### Mean nearest-neighbour distance and density of crystals that contain manganese

Table entries give the mean nearest-neighbour distance and density for 14 crystals that contain manganese. These values come from CHGNet 0.3.0 calculations carried out in the chgnet package. Mean atomic masses are taken from the formula of each crystal.

| crystal | mean atomic mass (u) | mean nearest-neighbour distance (Å) | density (g/cm³) |
|---|---|---|---|
| MnO2 (P4_2nm) | 29.0 | 1.9197 | 4.920 |
| MnFe2Pd4Pt5 (Pmm2) | 130.6 | 2.7450 | 14.565 |
| MnN (wurtzite) | 34.5 | 1.8611 | 5.771 |
| MnAu (CsCl type) | 126.0 | 2.7908 | 12.500 |
| Mn3SeO6 (R-3) | 34.0 | 1.9413 | 4.774 |
| LaMn2Si2 (I4/mmm) | 61.0 | 2.5429 | 5.955 |
| Mn3Ga2Co6Sn (P-3m1) | 64.7 | 2.4468 | 8.747 |
| CsMnI3 (P6_3/mmc) | 113.7 | 3.1466 | 4.452 |
| MnAl (CsCl type) | 41.0 | 2.5592 | 5.271 |
| MnSO4 (Cmcm) | 25.2 | 1.5945 | 3.309 |
| Mn5B2 (C2/c) | 42.3 | 2.0653 | 7.540 |
| Na2MnO3 (C2/m) | 24.8 | 2.0748 | 3.769 |
| MnNi3 (Cu3Au type) | 57.8 | 2.5100 | 8.577 |
| Na2MnCl4 (Pbam) | 34.7 | 2.6213 | 2.487 |

In general, the mean atomic mass rises with the mean nearest-neighbour distance, though not in every case. The tendency does not hold for Na2MnO3 and MnN: Na2MnO3 has the larger mean nearest-neighbour distance, 2.0748 Å against 1.8611 Å, but a lower mean atomic mass, 24.8 u against 34.5 u. The mean nearest-neighbour distance ranges from 1.5945 Å for MnSO4 to 3.1466 Å for CsMnI3.